**Elastic constant C13 and formation energy across a set of crystals of three elements**

We calculated the elastic constant C13 and formation energy of 10 crystals of three elements with MACE-MPA-0, using MACE. The results are shown in the table below.

```
crystal,structure,C13 (GPa),formation energy (eV/atom)
LuTaO4,I4_1/amd,88.59,-3.336
Ba3Ta2O8,R-3m,56.53,-3.127
Sc3AlN4,R-3m,87.32,-1.742
ZrVN2,P4/mmm,144.36,-1.297
SrLi4N2,I4_1/amd,22.67,-0.474
Ge3Se2S,P-3m1,51.64,-0.207
Mn5Co3Pt2,P4/mmm,168.94,-0.186
Ni3Cu3Sn2,R-3m,80.35,-0.062
Ga2In5N7,R3m,70.72,-0.057
Al4NiCu2,R3m,73.65,-0.052
```

The crystal with the highest elastic constant C13 is Mn5Co3Pt2 (168.94 GPa), and the one with the lowest elastic constant C13 is SrLi4N2 (22.67 GPa). Sorting the crystals by formation energy does not bring any order into the elastic constant C13. In this table, the two properties are not clearly related.